The following table gives the band gap, ionisation energy and electron affinity of 12 films that contain sodium. Every value in it was calculated with r2SCAN in VASP. These values rest on structures that had already been relaxed, using PBEsol rather than the present method.

| crystal | crystal structure | film | band gap (eV) | ionisation energy (eV) | electron affinity (eV) |
|---|---|---|---|---|---|
| Na3P(0001) | P6_3/mmc | 13.2 Å | 0.92 | 2.68 | 1.766 |
| Na3Sb(0001) | P6_3/mmc | 9.5 Å | 1.07 | 2.91 | 1.841 |
| NaAlSi(100) | P4/nmm | 4.1 Å | 0.60 | 3.26 | 2.662 |
| NaCo2AgO4(010) | C2/m | 7.2 Å | 0.27 | 3.88 | 3.613 |
| NaBiS2(11-20) | R-3m | 6.0 Å | 0.66 | 4.58 | 3.922 |
| NaBiTe2(11-20) | R3m | 10.5 Å | 1.19 | 5.13 | 3.939 |
| NaC(110) | I4_1/acd | 11.8 Å | 3.50 | 5.15 | 1.654 |
| NaPN2(110) | I-42d | 10.5 Å | 3.37 | 5.44 | 2.066 |
| Na3Ag2Cl5(001) | – | 14 Å, Ag at the surface | 2.27 | 5.97 | 3.705 |
| Na2CdSnS4(001) | I-42m | 16.4 Å | 0.93 | 6.47 | 5.533 |
| NaTaO3(001) | Pnma | 10.9 Å | 3.42 | 6.63 | 3.211 |
| NaBr(001) | rock salt | 11.9 Å | 5.13 | 6.70 | 1.569 |

- I find the largest band gap for NaBr(001), at 5.13 eV, and the smallest for NaCo2AgO4(010), at 0.27 eV.
- Broadly, I see ionisation energy and band gap rising and falling together here, in the sense that a higher ionisation energy tends to come with a larger band gap.
- I would point to NaCo2AgO4(010) and Na3P(0001) as a case that goes against this. Although NaCo2AgO4(010) has the higher ionisation energy (3.88 eV, compared with 2.68 eV), its band gap (0.27 eV) is smaller than that of Na3P(0001) (0.92 eV).
- NaBiS2(11-20) and Na3Sb(0001) break the tendency too. I get a higher ionisation energy for NaBiS2(11-20) (4.58 eV, compared with 2.91 eV for Na3Sb(0001)), but the band gap of NaBiS2(11-20) is smaller, at 0.66 eV compared with 1.07 eV.
- For NaBiTe2(11-20) and NaC(110) the ionisation energy is nearly the same, 5.13 eV and 5.15 eV, whereas the band gap is clearly different, 1.19 eV and 3.50 eV.